Below are 8 point defects in crystals that contain gallium with their maximum atomic spin moment and gap between filled and empty levels, as calculated using CP2K with PBE.

```
crystal    crystal structure                               defect  max. spin moment of an atom (μB)  gap between filled and empty levels (eV)
ScAlGa2O6                 R3           Hg-doped, cell of 40 atoms                             0.117                                     0.000
AlGa3O6                   R3         Al vacancy, cell of 39 atoms                             0.455                                     0.000
AlGaInAs3               P3m1  As-on-Ga antisite, cell of 24 atoms                             0.000                                     0.000
GaSe                       –    As-doped, sheet, cell of 36 atoms                             0.401                                     0.068
ScGaN2                  R-3m           Pb-doped, cell of 28 atoms                             0.380                                     0.269
GaAlN2                Pmc2_1         Ga vacancy, cell of 31 atoms                             0.733                                     0.386
AlGaO3                   R32                              16.7% N                             0.845                                     0.540
GaF3                    R-3c           Fe-doped, cell of 32 atoms                             4.353                                     2.105
```

Of the crystals in the table, 5 contain aluminium. Their mean gap between filled and empty levels is 0.185 eV, compared with 0.814 eV for the remainder. Maximum atomic spin moment and gap between filled and empty levels tend to rise together here, with some exceptions. One exception: the Al vacancy in AlGa3O6 has the larger maximum atomic spin moment (0.455 μB against 0.380 μB for Pb-doped ScGaN2), yet its gap between filled and empty levels (0.000 eV) is smaller than that of Pb-doped ScGaN2 (0.269 eV).